## Calculated net spin moment per atom and work function for films that contain iron

The following values of net spin moment per atom and work function were obtained by calculation for 14 films that contain iron. All calculations used WC as implemented in GPAW 26.7.0. The structures used were those relaxed previously with PBEsol, a separate method.

| crystal | crystal structure | film | net moment per atom (μB) | work function (eV) |
|---|---|---|---|---|
| FeB4(010) | Pnnm | 7.9 Å | 0.1 | 5.83 |
| FeGe(001) | P2_13 | 11.5 Å | 0.6 | 4.48 |
| MgFeF4(100) | Cmmm | 10.0 Å | 0.7 | 5.35 |
| FeB(001) | Pnma | 5.9 Å | 0.8 | 4.82 |
| TiFeRu2(110) | – | 9 Å, Fe at the surface | 0.9 | 4.73 |
| FeRu2Sn(110) | Heusler | 8.7 Å | 0.9 | 4.67 |
| FeCoB(010) | Ima2 | 7.5 Å | 1.0 | 3.49 |
| Fe2Si(001) | I4/mmm | 8.8 Å | 1.0 | 4.64 |
| Fe3Ni5Ru2(110) | – | 9 Å, Ru at the surface | 1.3 | 4.97 |
| MnFeSeS(11-20) | R3m | 5.2 Å | 1.3 | 4.36 |
| Fe2Co3W(010) | – | 12 Å, W at the surface | 1.4 | 4.95 |
| Fe5Co3Ru2(110) | – | 10 Å, Ru at the surface | 1.9 | 5.11 |
| Fe3Pt(111) | Cu3Au type | 8.5 Å | 2.1 | 4.94 |
| FeCo(100) | Cmmm | 5.6 Å | 2.3 | 3.58 |

The net spin moment per atom does not follow the work function in any evident way here. Among these crystals the net spin moment per atom is largest for FeCo(100) (2.3 μB) and smallest for FeB4(010) (0.1 μB).